Calculations with MACE-MPA-0, carried out in MACE, yielded the density and mean nearest-neighbour distance of the 14 crystals of space group Imm2 that contain arsenic shown in the table.

```
crystal,density (g/cm³),mean nearest-neighbour distance (Å)
In5Sb2As3,5.4,2.716
Al2In3Sb3As2,4.9,2.669
AlIn2Sb2As,5.1,2.641
In5As4P,5.2,2.640
Ga3Bi2As,6.6,2.594
Al2InSbAs2,4.5,2.554
AlGa3InAs5,4.9,2.508
AlIn2AsP2,4.3,2.465
Ga2InAsP2,4.6,2.448
Ga5As4P,4.9,2.443
Al5As4P,3.4,2.438
Al4GaAs3P2,3.5,2.424
Ga3In2As3N2,5.7,2.306
B3Sb2As,5.8,2.156
```

- With 6.6 g/cm³, the density of Ga3Bi2As is the highest in the table. That of Al5As4P, 3.4 g/cm³, is the lowest.
- The density and the mean nearest-neighbour distance vary largely independently of each other in the table.
- The density increases at every step of the series Al5As4P 3.4 g/cm³, Ga5As4P 4.9 g/cm³, In5As4P 5.2 g/cm³, in which a single element moves down its group.
- A mean density of 4.4 g/cm³ is found for the 7 crystals that contain aluminium. The others average 5.5 g/cm³.